This table holds calculated density and volume per atom for 14 crystals that contain palladium. The calculations were done in MACE at the MACE-MPA-0 level. The mean atomic mass in the table is not a result of the calculations. It follows directly from the formula.

| crystal | structure | density (g/cm³) | mean atomic mass (u) | volume per atom (Å³) |
|---|---|---|---|---|
| Ni3PdB2 | Pm | 8.2 | 50.69 | 10.3 |
| Co2NiPd | Cmmm | 9.6 | 70.74 | 12.2 |
| NiPd | C2/m | 10.3 | 82.56 | 13.3 |
| TiPdSi2 | P4/mmm | 6.3 | 52.61 | 14.0 |
| CoPd4PtSi3 | Pm | 10.0 | 84.88 | 14.1 |
| PdSi | P2_13 | 7.9 | 67.25 | 14.2 |
| Ag2PdPbO4 | I-4m2 | 8.7 | 74.17 | 14.2 |
| Au2Pd3 | Immm | 14.3 | 142.64 | 16.5 |
| HfPd5 | F-43m | 11.8 | 118.43 | 16.7 |
| InAg2AuPd | R3m | 11.3 | 126.79 | 18.6 |
| ZrPd | CsCl type | 8.7 | 98.82 | 19.0 |
| InPd | P-3m1 | 9.2 | 110.62 | 20.0 |
| PdSb2 | Pa-3 | 8.2 | 116.65 | 23.6 |
| LaScPd2Sb4 | P4mm | 7.7 | 110.47 | 24.0 |

Crystals with a higher mean atomic mass mostly have a larger volume per atom as well. The tendency does not hold for Au2Pd3 and LaScPd2Sb4. With 142.64 u against 110.47 u, Au2Pd3 has the higher mean atomic mass, but with 16.5 Å³ against 24.0 Å³, its volume per atom is smaller.

HfPd5 and PdSb2 have nearly the same mean atomic mass (118.43 u and 116.65 u) but clearly different volume per atom (16.7 Å³ and 23.6 Å³). If we separate the 3 crystals that contain nickel from the rest, their mean volume per atom is 11.9 Å³, against 17.7 Å³ for the rest. No crystal in the table exceeds the volume per atom of LaScPd2Sb4, which is 24.0 Å³, and none falls below that of Ni3PdB2, which is 10.3 Å³.